## Computed values of volume per atom and elastic constant C11 for crystals of space group P-3m1

This table holds calculated volume per atom and elastic constant C11 for 9 crystals of space group P-3m1. I ran the calculations in SevenNet 0.13.0 at the SevenNet-0 level. The mean atomic mass in the table is not a calculated result. It follows from the formula.

| crystal | mean atomic mass (u) | volume per atom (Å³) | C11 (GPa) |
|---|---|---|---|
| HfMnIn2Si2 | 86.5 | 18.5 | 119 |
| AgAuPd2Sn2 | 125.9 | 18.7 | 97 |
| Ba2TiNbTe6 | 118.1 | 32.2 | 41 |
| FeNiTe2 | 92.4 | 18.2 | 116 |
| Hf2TiC3 | 73.5 | 11.8 | 441 |
| Ba2TiNbS6 | 60.8 | 23.7 | 67 |
| TaAl4C4 | 37.4 | 11.6 | 310 |
| ZnPtSi2 | 79.2 | 17.0 | 70 |
| Ba2TiNbSe6 | 88.9 | 26.8 | 46 |

The volume per atom and the elastic constant C11 tend to move in opposite directions, with some exceptions. I note HfMnIn2Si2 and ZnPtSi2 as one departure from the rule. The volume per atom of HfMnIn2Si2 (18.5 Å³) is larger than that of ZnPtSi2 (17.0 Å³), and still its elastic constant C11, 119 GPa, is higher than 70 GPa. Separating out the 3 crystals that contain barium gives a mean elastic constant C11 of 51 GPa for them and 192 GPa for the rest. In this table the highest elastic constant C11 belongs to Hf2TiC3, with 441 GPa, and the lowest elastic constant C11 to Ba2TiNbTe6, with 41 GPa. The elastic constant C11 drops steadily as the changing element moves down its group (Ba2TiNbS6 67 GPa, Ba2TiNbSe6 46 GPa, Ba2TiNbTe6 41 GPa).